Volume per atom and electronic permittivity for a set of crystals that contain oxygen

The values in the table come from r2SCAN calculations in the unnamed plane-wave code and give the volume per atom and electronic permittivity of 9 crystals that contain oxygen. We take the mean atomic mass directly from the formula rather than from the calculations.

\begin{tabular}{lrrrr}
\hline
crystal & structure & mean atomic mass (u) & volume per atom (Å³) & electronic relative permittivity \\
\hline
ScVO4 & I4\_1/a & 26.6 & 10.413 & 5.529 \\
Ba2TiSnO6 & Fm-3m & 53.7 & 13.403 & 4.869 \\
Hf3SnO8 & P2 & 65.2 & 12.158 & 4.316 \\
SrSnO3 & Imma & 50.9 & 13.264 & 3.967 \\
CaAlNO & Pmc2\_1 & 24.3 & 13.309 & 3.927 \\
CdSiO3 & R-3 & 37.7 & 10.340 & 3.804 \\
NaLiNb2O6 & C2/c & 31.2 & 13.129 & 3.706 \\
LuHO2 & Pmn2\_1 & 52.0 & 10.869 & 3.487 \\
B3BiO6 & C2 & 33.7 & 11.368 & 3.310 \\
\hline
\end{tabular}

In this table, the electronic permittivity does not follow the volume per atom in any clear way.